The following table lists 18 crystals that contain oxygen together with their maximum atomic spin moment and band gap on the k-point mesh, values that were obtained from r2SCAN calculations carried out in VASP 6.6.1. Before these calculations were carried out, the crystal structures had been relaxed with a different method, PBE+U. Gaps under 0.1 eV are given as zero.

```
crystal             max. spin moment of an atom (μB)  gap on the k-point mesh (eV)
Ba3MnZnO6 (R-3c)                                 2.9                           2.7
LiAlNi3O5 (C2/m)                                 1.7                           2.1
Li2Mn2SnO6 (Cmce)                                3.7                           1.9
La3FeSnO8 (Cmcm)                                 4.0                           1.8
Ba2Al3NiO8 (P2_1)                                2.0                           1.7
LiCoPO4 (Pnma)                                   2.7                           1.7
Ca3CoBiO6 (R-3c)                                 0.0                           1.6
La3VO6 (Cmc2_1)                                  1.8                           1.0
Mn3FeSi2O8 (P2_1)                                4.6                           1.0
Co2Ge4Pb3O14 (P1)                                2.9                           0.9
CoBi2O4 (P4_2/mbc)                               2.7                           0.9
NiCuAsO4 (P2_1/c)                                1.7                           0.6
ScV2SbO6 (R3)                                    2.5                           0.6
K2NbVO6 (P4/mmm)                                 0.0                           0.2
Ba3V3C2O12 (P-62m)                               1.6                           0.0
Sr3CrRu2O9 (Cmcm)                                2.6                           0.0
Mn2AlReO6 (R3)                                   4.5                           0.0
BaNbMn4O8 (P4/m)                                 3.8                           0.0
```

The 3 crystals that contain lithium have a mean band gap on the k-point mesh of 1.9 eV, while the remaining ones have a mean of 0.9 eV. No clear relation between the maximum atomic spin moment and the band gap on the k-point mesh emerges from these results.

The calculations do not indicate whether every crystal listed here can be made, and some of them are so far known only on paper.